# Point defects in crystals that contain zirconium, with computed maximum gap near the Fermi level and maximum atomic spin moment

The table below lists the maximum gap near the Fermi level and maximum atomic spin moment of 6 point defects in crystals that contain zirconium, as calculated with PBE in SIESTA. Prior to these calculations, each crystal structure was relaxed with r2SCAN.

```
crystal,crystal structure,defect,max. gap near the Fermi level (eV),max. spin moment of an atom (μB)
Ba3Zr2O7,I4/mmm,"Zr vacancy, cell of 23 atoms",2.56,0.8
ZrHfGe2O8,I-4,"Ge vacancy (site 2 of 2), cell of 23 atoms",3.06,0.7
Zr2HfTiO8,I-42m,"N-doped, cell of 24 atoms",2.18,0.5
ZrSn3S8,R-3m,"P-doped, cell of 24 atoms",0.38,0.5
ZrHf3O8,Amm2,"Y-doped, cell of 24 atoms",3.64,0.4
ZrO2,P4_2/nmc,6.25% P,1.51,0.4
```

For the crystals listed here, the maximum atomic spin moment cannot be predicted from the maximum gap near the Fermi level in any clear way.